This table contains 8 point defects in crystals that contain zirconium. Their distance to the site's neighbours and change in volume per atom were computed in the unnamed plane-wave code with r2SCAN.

| crystal | crystal structure | defect | mean distance to neighbours (Å) | change in volume (%) |
|---|---|---|---|---|
| Zr3TiO8 | P-43m | Bi-doped, cell of 48 atoms | 2.098 | 1.96 |
| Zr2Fe | I4/mcm | Cu-doped, cell of 24 atoms | 2.780 | 0.63 |
| Ba2ZrHfO6 | P4/mmm | Sc-doped, cell of 40 atoms | 2.118 | 0.17 |
| Sc8ZrN6 | R-3 | 5.56% O | 2.267 | -0.19 |
| Zr4HfC2N3 | Cm | O-doped, cell of 30 atoms | 2.381 | -0.39 |
| Zr5Te4 | I4/m | 4% Ta | 3.102 | -0.60 |
| ZrRuAs | P-62m | Ta-doped, cell of 27 atoms | 3.026 | -0.89 |
| Sc9ZrIn2 | P4/mmm | 11.1% Hf | 3.165 | -1.15 |

Of all entries, Bi-doped Zr3TiO8 has the largest change in volume per atom, at 1.96 %, while Sc9ZrIn2 with 11.1% Hf has the smallest, at -1.15 %. Crystals with a larger distance to the site's neighbours tend to have a smaller change in volume per atom. This tendency is not followed by Cu-doped Zr2Fe and Sc8ZrN6 with 5.56% O. Although Cu-doped Zr2Fe has the larger distance to the site's neighbours (2.780 Å, compared with 2.267 Å for Sc8ZrN6 with 5.56% O), its change in volume per atom of 0.63 % is larger than the -0.19 % of Sc8ZrN6 with 5.56% O. Although Bi-doped Zr3TiO8 and Sc-doped Ba2ZrHfO6 have almost equal distances to the site's neighbours (2.098 Å and 2.118 Å), their changes in volume per atom are clearly different, at 1.96 % and 0.17 %.